Below are 11 crystals that contain iron with their net spin moments per atom. The values were calculated with LDA, using CP2K. Before these calculations, the structures were relaxed with r2SCAN, a different method. The mean atomic mass in the table is not a calculated result. It follows from the formula.

```
crystal    structure  mean atomic mass (u)  net moment per atom (μB)
Al3Fe4        I4/mmm                  43.5                     1.234
NaY2FeO6         R-3                  35.3                     0.300
LaFeBi2O6         R3                  70.9                     0.500
Ca2FeClO3     P4/nmm                  31.3                     0.625
Fe2PO5      I4_1/amd                  27.8                     0.000
LaFe2BiO6         R3                  55.6                     0.841
FeHO2           Cmcm                  22.2                     1.135
Fe2SiGe         P2_1                  53.1                     0.507
AlFe3C         Pm-3m                  41.3                     0.664
RbFeCl3     P6_3/mmc                  49.5                     0.800
FeOF          Pmn2_1                  30.3                     0.000
```

Sorting by mean atomic mass does not sort the net spin moment per atom in any recognizable way.